### Elastic constant C12, maximum zone-centre phonon frequency without LO shift and elastic constant C44 of crystals of two elements

Values of elastic constant C12, maximum zone-centre phonon frequency without LO shift and elastic constant C44 were computed with LAK in VASP for 19 crystals of two elements. They are listed below.

\begin{tabular}{lrrrr}
\hline
crystal & structure & C12 (GPa) & max. phonon at Γ, no LO shift (cm⁻¹) & C44 (GPa) \\
\hline
SnC7 & P-43m & 142.46 & 1196 & 208.85 \\
BAs & zinc blende & 60.14 & 702 & 159.00 \\
WO3 & ReO3 type & 57.23 & 588 & 72.03 \\
SnC & zinc blende & 91.52 & 564 & 129.76 \\
TiN & rock salt & 123.89 & 532 & 164.07 \\
TaC & rock salt & 130.58 & 530 & 189.10 \\
SiGe & R-3m & 39.21 & 486 & 58.83 \\
InN & zinc blende & 108.39 & 450 & 73.55 \\
AlP & wurtzite & 57.79 & 447 & 45.72 \\
SiGe & zinc blende & 47.46 & 412 & 77.62 \\
MgO & rock salt & 98.94 & 400 & 162.86 \\
AlNi & CsCl type & 146.91 & 343 & 141.54 \\
Mg3Pd & Cu3Au type & 56.47 & 319 & 57.74 \\
AlSb & zinc blende & 36.26 & 317 & 42.35 \\
GaAs & zinc blende & 44.88 & 259 & 59.65 \\
Mg3Sb2 & P-3m1 & 37.46 & 249 & 10.32 \\
CdS & zinc blende & 52.88 & 229 & 21.05 \\
InAs & zinc blende & 40.38 & 203 & 34.05 \\
HgS & zinc blende & 47.63 & 135 & 23.37 \\
\hline
\end{tabular}

With 1196 cm⁻¹, SnC7 has the highest maximum zone-centre phonon frequency without LO shift in the table, while HgS has the lowest, 135 cm⁻¹. The maximum zone-centre phonon frequency without LO shift and the elastic constant C44 tend to increase together: crystals with a higher maximum zone-centre phonon frequency without LO shift mostly have a higher elastic constant C44. The trend is broken by WO3 and MgO. With 588 cm⁻¹, WO3 has a higher maximum zone-centre phonon frequency without LO shift than MgO with 400 cm⁻¹, but the elastic constant C44 of WO3 (72.03 GPa) is lower than that of MgO (162.86 GPa). For the 3 crystals that contain carbon, the mean maximum zone-centre phonon frequency without LO shift is 763 cm⁻¹. The rest have a mean of 379 cm⁻¹.